Calculated minimum optical phonon frequency and density of 13 crystals of space group R-3m are given below. Method: MACE-MPA-0. Program: MACE.

| crystal | min. optical phonon at Γ (cm⁻¹) | density (g/cm³) |
|---|---|---|
| YAl3N4 | 113.48 | 4.71 |
| Y2ScAlN4 | 99.92 | 5.16 |
| Y2ScGaN4 | 81.89 | 5.74 |
| Y2ScInN4 | 79.26 | 6.06 |
| MgPdO2 | 71.39 | 6.23 |
| ScMnIn2Ni4 | 69.99 | 7.92 |
| Cu5Pt | -29.10 | 9.10 |
| TaNb4N5 | -58.68 | 9.36 |
| Cr4MoN5 | -62.69 | 6.84 |
| Mg6CuO7 | -70.80 | 3.94 |
| SnCN2 | -87.51 | 3.93 |
| Sn4C3O | -137.52 | 7.82 |
| Y2Ga3N5 | -183.80 | 6.49 |

Of the crystals listed, YAl3N4 has the highest minimum optical phonon frequency and Y2Ga3N5 the lowest. In this table, density does not follow minimum optical phonon frequency in any clear way. Mean minimum optical phonon frequency: 82.77 cm⁻¹ for the 4 crystals that contain scandium, -49.47 cm⁻¹ for the rest. Down one group, with the other element fixed, the minimum optical phonon frequency decreases step by step: Y2ScAlN4 99.92 cm⁻¹, Y2ScGaN4 81.89 cm⁻¹, Y2ScInN4 79.26 cm⁻¹. A negative frequency in this table stands for an imaginary mode, which shows that the structure as given is not stable.